Below are 10 crystals that contain rhodium with their elastic constant C11, Young's modulus and elastic constant C44. The values come from calculations with LDA, run in SIESTA.

| crystal | structure | C11 (GPa) | Young's modulus (GPa) | C44 (GPa) |
|---|---|---|---|---|
| YRh | CsCl type | 179.4 | 109 | 43.56 |
| ScRh | CsCl type | 251.2 | 173 | 69.84 |
| LiIn2Rh | Heusler | 137.8 | 116 | 76.33 |
| LiGa2Rh | Heusler | 143.9 | 111 | 89.89 |
| Ga2RhRu | Heusler | 369.2 | 276 | 106.86 |
| Al2CuRh | Heusler | 210.1 | 163 | 114.04 |
| AlRh | CsCl type | 328.7 | 273 | 126.10 |
| Al2NiRh | P4/mmm | 297.1 | 250 | 134.84 |
| ZnRh | CsCl type | 298.4 | 255 | 140.83 |
| RhW | P4/mmm | 686.1 | 459 | 219.26 |

The elastic constant C44 and the Young's modulus tend to rise together. A higher elastic constant C44 mostly goes with a higher Young's modulus. Al2NiRh is an exception. Its elastic constant C44 is higher than that of Ga2RhRu (134.84 GPa against 106.86 GPa). But its Young's modulus is lower: 250 GPa against 276 GPa. The largest value of the elastic constant C44 is 219.26 GPa, for RhW. The smallest is 43.56 GPa, for YRh.